For 10 films with (010) faces we calculated the band gap, ionisation energy and electron affinity with PBE0@PBE, using GPAW 26.7.0. The results are collected in the table below. Keep in mind that the geometries come from an earlier relaxation with PBE.

\begin{tabular}{lrrrrr}
\hline
crystal & crystal structure & film & band gap (eV) & ionisation energy (eV) & electron affinity (eV) \\
\hline
Ga4Se5S(010) & – & 12 Å, S at the surface & 2.856 & 6.5 & 3.6 \\
Al3BP4(010) & Cm & 7.4 Å & 3.032 & 6.4 & 3.3 \\
Zn2SeS(010) & Pmc2\_1 & 6.8 Å & 3.556 & 6.8 & 3.2 \\
TaNbO5(010) & Cm & 3.9 Å & 5.372 & 8.3 & 3.0 \\
Na2Bi2TeS3(010) & Cm & 8.3 Å & 2.937 & 5.6 & 2.7 \\
Mg2CdO3(010) & Immm & 6.7 Å & 3.948 & 6.6 & 2.7 \\
Li2AgBr3(010) & C2/m & 18.0 Å & 4.557 & 7.2 & 2.6 \\
ZrHfO4(010) & P2\_1/c & 9.8 Å & 6.731 & 9.2 & 2.5 \\
HfO2(010) & P2\_1/c & 5.2 Å & 4.196 & 5.5 & 1.3 \\
Sr2HfO4(010) & Pbam & 15.5 Å & 4.995 & 5.9 & 0.9 \\
\hline
\end{tabular}

Sorting by band gap and by electron affinity gives broadly opposite orders, since crystals with a larger band gap tend to have a smaller electron affinity. When TaNbO5(010) and HfO2(010) are compared, the tendency is reversed: TaNbO5(010) has the larger band gap, 5.372 eV against 4.196 eV, yet its electron affinity is larger, 3.0 eV against 1.3 eV. A second exception is Zn2SeS(010), which has a larger band gap than Na2Bi2TeS3(010) (3.556 eV against 2.937 eV), yet its electron affinity is larger than that of Na2Bi2TeS3(010) (3.2 eV against 2.7 eV).